## Current results on Young's modulus and volume per atom for crystals of two elements

The table below lists the Young's modulus and volume per atom I have calculated so far for 10 crystals of two elements, using PBE+D3 in VASP.

```
crystal,structure,Young's modulus (GPa),volume per atom (Å³)
MgTe,rock salt,83.3,25.9
InSb,zinc blende,51.5,35.6
SnC,zinc blende,209.4,16.3
CdTe,wurtzite,32.9,34.9
ZnTe,wurtzite,59.0,28.5
InSe,P6_3/mmc,35.7,30.1
AlAs,zinc blende,101.1,23.1
Mg3P2,P-3m1,81.3,19.0
GaSb,zinc blende,73.9,29.4
BAs,zinc blende,290.5,13.7
```

I find the largest volume per atom for InSb, at 35.6 Å³, and the smallest volume per atom for BAs, at 13.7 Å³. Broadly, a crystal with a higher Young's modulus has a smaller volume per atom in these results. The trend does not hold for MgTe and Mg3P2. Although the Young's modulus of MgTe is higher (83.3 GPa compared with 81.3 GPa), its volume per atom of 25.9 Å³ is larger than the 19.0 Å³ of Mg3P2.